# Calculated minimum direct gap, ionisation energy and electron affinity for films that contain oxygen

Using SIESTA 5.4.2 with WC, we calculated the minimum direct gap, ionisation energy and electron affinity of 16 films that contain oxygen. The table summarises these values. We take the crystal structures as relaxed earlier with PBEsol.

| crystal | crystal structure | film | minimum direct gap (eV) | ionisation energy (eV) | electron affinity (eV) |
|---|---|---|---|---|---|
| LaYO3(010) | – | 8 Å, La at the surface | 3.69 | 4.1 | 0.7 |
| Ba2LaNbO6(010) | C2/m | 6.1 Å | 2.92 | 4.4 | 1.6 |
| LaTaN2O(110) | Fmmm | 8.4 Å | 1.09 | 4.6 | 3.5 |
| Ti2N2O(010) | Cmc2_1 | 6.0 Å | 2.30 | 4.6 | 2.3 |
| Ag2O(111) | Pn-3m | 8.2 Å | 0.62 | 5.1 | 4.5 |
| Cu3AuO2(0001) | R-3m | 8.7 Å | 0.30 | 5.5 | 5.2 |
| Li4SiGeO6(010) | Cm | 9.5 Å | 4.28 | 5.9 | 1.8 |
| AlInO3(11-20) | R3m | 4.9 Å | 1.26 | 6.1 | 4.9 |
| LiNbO3(11-20) | R3c | 5.1 Å | 3.49 | 6.2 | 2.7 |
| SiGeN2O(001) | P2_1 | 14.4 Å | 3.06 | 6.4 | 3.6 |
| MgSiO3(100) | C2/m | 15.5 Å | 3.20 | 6.5 | 3.4 |
| Na2SO4(001) | Fddd | 12.3 Å | 5.07 | 6.8 | 1.8 |
| ZrTiO4(010) | P2_1/m | 7.2 Å | 3.30 | 6.9 | 3.7 |
| Sc2Si2O7(110) | C2/m | 15.2 Å | 4.13 | 7.1 | 3.1 |
| ZnSiO3(001) | C2/m | 11.0 Å | 3.05 | 7.7 | 4.7 |
| TiGeO4(010) | Cmmm | 6.4 Å | 1.76 | 7.8 | 6.1 |

- For the minimum direct gap, the two extremes are Na2SO4(001), at 5.07 eV, and Cu3AuO2(0001), at 0.30 eV.
- There is a general tendency for the minimum direct gap to be smaller in crystals whose electron affinity is larger.
- An exception appears with ZrTiO4(010) and Ti2N2O(010). The minimum direct gap of ZrTiO4(010) is larger (3.30 eV, against 2.30 eV for Ti2N2O(010)), even though ZrTiO4(010) has the larger electron affinity (3.7 eV, against 2.3 eV).